The table below lists the outward shift of the neighbours and gap between filled and empty levels of 10 oxygen vacancies. All values were calculated with PBEsol in VASP 6.6.1.

| crystal | crystal structure | defect | mean outward shift of neighbours (Å) | gap between filled and empty levels (eV) |
|---|---|---|---|---|
| HfO2 | P2_1/c | O vacancy (4-fold site), cell of 23 atoms | 0.00 | 1.30 |
| Sr2ScVO6 | I4/m | O vacancy (6-fold site), cell of 29 atoms | 0.20 | 0.00 |
| BeO | P4_2/mnm | O vacancy, cell of 31 atoms | -0.05 | 4.49 |
| TiGe2SnO8 | Cmmm | O vacancy (next to 2 Ge and 1 Ti), cell of 23 atoms | 0.01 | 0.26 |
| La2O3 | P-3m1 | O vacancy (6-fold site), cell of 29 atoms | 0.07 | 0.37 |
| Mg3MnO4 | Pm-3m | O vacancy (next to 4 Mg and 2 Mn), cell of 31 atoms | -0.01 | 0.87 |
| Mg2Ti3O8 | P6_3mc | O vacancy (next to 1 Mg and 3 Ti), cell of 25 atoms | -0.01 | 0.76 |
| AlGaIn2O6 | R3 | O vacancy (site 1 of 2), cell of 39 atoms | -0.03 | 1.49 |
| Al4Bi2O9 | Pbam | O vacancy (site 3 of 4), cell of 29 atoms | -0.05 | 1.47 |
| Hf3SnO8 | Immm | O vacancy (site 1 of 3), cell of 23 atoms | -0.04 | 1.93 |

There is a tendency in the table: where the gap between filled and empty levels is larger, the outward shift of the neighbours is usually smaller. It is a tendency, not a strict law, so some crystals may not follow it. The O vacancy in HfO2 does not follow this pattern. Its gap between filled and empty levels of 1.30 eV is larger than the 0.76 eV of the O vacancy in Mg2Ti3O8, yet its outward shift of the neighbours, 0.00 Å, is larger than that of the O vacancy in Mg2Ti3O8 (-0.01 Å).